Crystals that contain sulfur and their effective hole mass and minimum direct gap

For this table we took 12 crystals that contain sulfur and ran PBE+D3 calculations in SIESTA 5.4.2 to get their effective hole mass and minimum direct gap.

| crystal | hole mass (mₑ) | minimum direct gap (eV) |
|---|---|---|
| BaS (rock salt) | 0.555 | 2.458 |
| MgZnCd2S4 (P222_1) | 0.438 | 1.959 |
| Mg2HgS3 (P6_3mc) | 0.504 | 1.402 |
| Al8Te3Se3S2 (Pm) | 0.331 | 1.028 |
| Ga2SeS (P6_3mc) | 0.307 | 1.009 |
| Ga7InSe4S4 (Cm) | 0.288 | 0.936 |
| MgHgS2 (R3m) | 0.299 | 0.932 |
| Zn2HgS3 (P6_3mc) | 0.384 | 0.927 |
| Cd6TeSeS4 (R3) | 0.296 | 0.886 |
| Ga3In5Se5S3 (Pm) | 0.170 | 0.463 |
| Ga2In2Se3S (Cm) | 0.160 | 0.435 |
| Cd5HgSe4S2 (P3m1) | 0.191 | 0.401 |

Crystals whose effective hole mass was larger usually had a minimum direct gap that was larger as well, with some exceptions. Zn2HgS3 and Ga2SeS were among the cases that broke the trend. With 0.384 mₑ, Zn2HgS3 had an effective hole mass that was larger than the 0.307 mₑ of Ga2SeS, and still its minimum direct gap of 0.927 eV was smaller than the 1.009 eV of Ga2SeS. Averaged over the 7 crystals that contain selenium, the minimum direct gap came to 0.737 eV, and over the rest to 1.536 eV. Looking down the minimum direct gap column, BaS came out on top with 2.458 eV, while Cd5HgSe4S2 was at the other end with 0.401 eV.